Band gaps of crystals that contain scandium

The table covers 10 crystals that contain scandium. Its columns give the band gaps, computed with OFR2 in VASP 6.6.1. Before these calculations, each crystal structure had been relaxed with r2SCAN. The mean atomic mass is not a calculated result. It follows directly from the formula.

```
crystal       structure  mean atomic mass (u)  band gap (eV)
Sc2GeO5            C2/c                  30.3            4.4
Sc4Ga2Ge3O15         Cc                  32.4            3.7
Sc7Ga5Ge6O30         P1                  32.9            3.4
ScPS2              C2/c                  35.0            0.0
ScGa11Ge6O30         P1                  36.0            2.8
ScAsS2             C2/c                  46.0            0.0
ScSbS2             C2/c                  57.7            0.0
Sc8Te3Se5          Imm2                  71.1            0.0
ScTlAg2S4           I-4                  74.2            0.9
ScBiS2             C2/c                  79.5            0.0
```

Here mean atomic mass and band gap mostly move in opposite directions. A higher mean atomic mass usually comes with a smaller band gap. ScTlAg2S4 is an exception. Its mean atomic mass is higher than that of ScPS2 (74.2 u against 35.0 u). Yet its band gap is larger: 0.9 eV against 0.0 eV. 4 crystals in the table contain germanium. Their mean band gap is 3.6 eV. The rest average 0.1 eV.